### Crystals of space group Pmmm that contain silicon compared by density of states near the Fermi level and lattice parameter a

The rows hold 11 crystals of space group Pmmm that contain silicon. Their density of states near the Fermi level and lattice parameter a are calculated values, obtained with rev-vdW-DF2 in CP2K. Unlike the other values, mean atomic mass is taken directly from the formula.

| crystal | DOS within 0.2 eV of the Fermi level (states/eV per atom) | a (Å) | mean atomic mass (u) |
|---|---|---|---|
| Ta2SiGe | 0.428 | 3.5801 | 115.65 |
| Hf2SiGe | 0.430 | 3.7772 | 114.42 |
| Ta4Si3Ge | 0.424 | 3.5768 | 110.09 |
| Hf2VWSi4 | 0.680 | 3.6317 | 88.01 |
| Hf2TaVSi4 | 0.520 | 3.6681 | 87.65 |
| TiTaSiGe | 0.471 | 3.6148 | 82.38 |
| Hf2NbVSi4 | 0.552 | 3.6725 | 76.65 |
| ZrMoSiGe | 0.575 | 3.5071 | 71.97 |
| HfTiNb2Si4 | 0.521 | 3.6312 | 65.56 |
| V2SiGe | 0.740 | 3.3247 | 50.65 |
| Ti2SiGe | 0.594 | 3.6613 | 49.11 |

No clear link between mean atomic mass and lattice parameter a appears here. At the top for lattice parameter a stands Hf2SiGe, with 3.7772 Å. At the bottom stands V2SiGe, with 3.3247 Å. The crystals that contain hafnium, 5 of them, have a mean lattice parameter a of 3.6761 Å. For those that do not, it is 3.5441 Å. Whether each of these crystals can be made is not shown by such calculations. Some are purely hypothetical.